# Computed values of volume per atom, formation energy, maximum zone-centre phonon frequency without LO shift and minimum optical phonon frequency, crystals of space group P4/nmm

This table holds the calculated volume per atom, formation energy, maximum zone-centre phonon frequency without LO shift and minimum optical phonon frequency of 18 crystals of space group P4/nmm. The calculations were done in the unnamed code at the PBEsol level.

```
crystal	volume per atom (Å³)	formation energy (eV/atom)	max. phonon at Γ, no LO shift (cm⁻¹)	min. optical phonon at Γ (cm⁻¹)
TaCrN	10.866	-0.90	591.74	107.79
LaFeSi	19.161	-0.63	389.63	97.84
TiMnCo4Si2	11.119	-0.60	388.78	118.91
TiAg	16.619	-0.08	301.25	97.67
BaAl2	28.234	-0.26	287.05	80.12
MnZnGe	14.077	-0.08	284.64	100.71
ZrNiGe2	15.775	-0.66	271.87	99.59
ThCo2Sn2	19.036	-0.37	271.60	19.00
YPt2Ge2	18.131	-0.91	264.51	48.42
YScSb	24.740	-0.94	255.96	83.96
ThSbS	24.119	-1.41	249.84	62.71
NaCdSi	22.474	0.10	249.31	84.18
Cu2Ag3	14.531	0.03	235.69	43.44
YInPt2Sb	21.998	-0.61	210.02	-59.27
InAgSe2	21.880	-0.28	182.66	27.22
ThSbSe	25.800	-1.30	174.87	56.08
NaAgSe	21.155	-0.60	169.27	38.22
ThPb2	30.069	-0.19	117.06	32.60
```

The highest maximum zone-centre phonon frequency without LO shift in the table belongs to TaCrN, with 591.74 cm⁻¹, and the lowest to ThPb2, with 117.06 cm⁻¹. Crystals with a higher minimum optical phonon frequency mostly have a higher maximum zone-centre phonon frequency without LO shift as well. An exception: ThSbSe has a minimum optical phonon frequency of 56.08 cm⁻¹ and ThCo2Sn2 one of 19.00 cm⁻¹, so the minimum optical phonon frequency of ThSbSe is higher. Even so, the maximum zone-centre phonon frequency without LO shift of ThSbSe (174.87 cm⁻¹) is lower than that of ThCo2Sn2 (271.60 cm⁻¹). Splitting the table helps here: the 3 crystals that contain selenium have an average maximum zone-centre phonon frequency without LO shift of 175.60 cm⁻¹, the other crystals one of 291.26 cm⁻¹. In this table, imaginary phonon frequencies are listed as negative values. If you see one, the structure is not stable in the form it was computed in.